**Table of band gaps for crystals that contain sulfur**

The table below gives the band gaps of 8 crystals that contain sulfur, calculated with PBE+D3(BJ) in GPAW. For the structures themselves, I relied on an earlier relaxation with PBEsol. Unlike the other columns, the mean atomic mass is taken from the formula rather than from the calculations. I would add that PBE+D3(BJ) tends to give band gaps smaller than those measured.

| crystal | structure | band gap (eV) | mean atomic mass (u) |
|---|---|---|---|
| Hg2SeS | Cm | 0.0 | 128.1 |
| Cd3Hg3TeSe2S3 | P31m | 0.0 | 110.1 |
| MgCdTeS | P3m1 | 0.7 | 74.1 |
| BaAg2S2 | P-3m1 | 0.9 | 83.4 |
| LuCuS2 | P3m1 | 1.3 | 75.7 |
| LiGaS2 | P-3m1 | 1.5 | 35.2 |
| Na2CdSnS4 | I-42m | 2.0 | 50.7 |
| Mg2SeS | R-3m | 2.0 | 39.9 |

There is a general tendency for the band gap to be smaller where the mean atomic mass is higher. This does not hold for Na2CdSnS4 and LiGaS2. The mean atomic mass of Na2CdSnS4 is higher, at 50.7 u against 35.2 u, but its band gap is larger, at 2.0 eV against 1.5 eV.